**Calculated band gaps of crystals of space group Pm that contain phosphorus**

My calculations with PBEsol in FLEUR gave the band gaps of the 13 crystals of space group Pm that contain phosphorus shown in the table. Unlike the other columns, the mean atomic mass comes from the formula and not from the calculations.

| crystal | band gap (eV) | mean atomic mass (u) |
|---|---|---|
| AlGa2BP4 | 0.59 | 37.64 |
| Al2Ga2AsP3 | 1.15 | 45.16 |
| Al4SbAs2P | 0.62 | 51.31 |
| AlGa3As2P2 | 1.21 | 55.99 |
| AlGaIn2P4 | 0.94 | 56.28 |
| Al3GaSbAs2P | 0.57 | 56.66 |
| Ga2In2AsP3 | 0.56 | 67.12 |
| Ga2Sb2AsP3 | 0.00 | 68.85 |
| FeCoSb2PS | 0.00 | 70.22 |
| Co2Sb2PS | 0.00 | 70.74 |
| Ga4SbAs2P | 0.00 | 72.68 |
| Ru3Mo3P2 | 0.00 | 81.63 |
| GaIn5Sb3AsP2 | 0.00 | 95.50 |

Although the mean atomic mass of AlGa3As2P2 (55.99 u) hardly differs from that of Al3GaSbAs2P (56.66 u), the band gap is 1.21 eV in one case and 0.57 eV in the other. Crystals with a higher mean atomic mass mostly have a smaller band gap, though this is a tendency and not a strict rule. For AlGa3As2P2 and AlGa2BP4, the relation is reversed. The mean atomic mass of AlGa3As2P2 is higher (55.99 u against 37.64 u), but its band gap is larger (1.21 eV against 0.59 eV). I split the table into the 6 crystals that contain aluminium and the rest. The first group has a mean band gap of 0.85 eV, the second one of 0.08 eV.